The distance to the site's neighbours, change in volume per atom and substitution energy of point defects in crystals that contain titanium

We calculated the distance to the site's neighbours, change in volume per atom and substitution energy for 8 point defects in crystals that contain titanium with PET-OMat-S in UPET 0.3.1. The results are given in the table.

| crystal | crystal structure | defect | mean distance to neighbours (Å) | change in volume (%) | substitution energy (eV) |
|---|---|---|---|---|---|
| TiPd3 | Cu3Au type | Hf-doped, cell of 32 atoms | 2.809 | 0.9 | −0.86 |
| Zr2TiN3 | P2/m | Hf-doped, cell of 24 atoms | 2.260 | −0.2 | −0.02 |
| TiSi | Pnma | Pt-doped, cell of 32 atoms | 2.627 | 1.3 | 0.27 |
| LiTi2InO6 | R3 | Sn-doped, cell of 40 atoms | 2.113 | −1.1 | 0.42 |
| Ti5S8 | C2/m | N-doped, cell of 26 atoms | 2.064 | −2.6 | 0.66 |
| TiSiC2 | P3m1 | Ga-doped, cell of 36 atoms | 2.085 | 0.9 | 1.60 |
| TiNiSi4 | R-3m | Al-doped, cell of 24 atoms | 2.509 | 3.5 | 2.62 |
| SrTiO3 | cubic perovskite | Ir-doped, cell of 40 atoms | 2.001 | 0.4 | 7.50 |

The distance to the site's neighbours was largest for Hf-doped TiPd3 and smallest for Ir-doped SrTiO3, with values of 2.809 Å and 2.001 Å. Crystals with a larger distance to the site's neighbours mostly had a lower substitution energy, though the tendency was not strict. Comparing Al-doped TiNiSi4 with Sn-doped LiTi2InO6 gave a counterexample. The distance to the site's neighbours of Al-doped TiNiSi4, 2.509 Å, was larger than that of Sn-doped LiTi2InO6, 2.113 Å, whereas its substitution energy, 2.62 eV, was higher than the 0.42 eV found for Sn-doped LiTi2InO6.

The defect energies were computed for neutral defects, with atoms exchanged with the pure elements.